### Crystals of space group R-3m: density of states near the Fermi level, maximum zone-centre phonon frequency without LO shift and minimum optical phonon frequency

The table below lists the calculated density of states near the Fermi level, maximum zone-centre phonon frequency without LO shift and minimum optical phonon frequency of 12 crystals of space group R-3m. All values were obtained with LDA in SIESTA 5.4.2.

| crystal | DOS within 0.2 eV of the Fermi level (states/eV per atom) | max. phonon at Γ, no LO shift (cm⁻¹) | min. optical phonon at Γ (cm⁻¹) |
|---|---|---|---|
| CoNiO2 | 0.6 | 740 | 182 |
| InAuO2 | 0.1 | 645 | 93 |
| ZrNbO4 | 1.0 | 590 | 123 |
| In2CN | 0.4 | 509 | 115 |
| Ti3Pb2S2 | 0.8 | 448 | 59 |
| NbInS4 | 0.5 | 379 | −29 |
| Al4NiRhMo2 | 1.1 | 364 | 85 |
| LiSn2As2 | 0.3 | 264 | 48 |
| GeSb2Se4 | 0.3 | 199 | 39 |
| CdSn2As2 | 0.3 | 183 | 70 |
| InPbTe | 0.2 | 175 | 17 |
| AgSn2As2 | 0.4 | 167 | 61 |

There is a general tendency for the minimum optical phonon frequency to be higher where the maximum zone-centre phonon frequency without LO shift is higher. One departure from the rule concerns NbInS4 and AgSn2As2. Although NbInS4 has the higher maximum zone-centre phonon frequency without LO shift (379 cm⁻¹, compared with 167 cm⁻¹), its minimum optical phonon frequency of −29 cm⁻¹ is lower than the 61 cm⁻¹ of AgSn2As2. Averaged over the 3 crystals that contain oxygen, the minimum optical phonon frequency is 133 cm⁻¹. For the remainder, the average is 52 cm⁻¹. Where the table lists a negative phonon frequency, the value is in fact imaginary. The structure in this form is therefore not stable.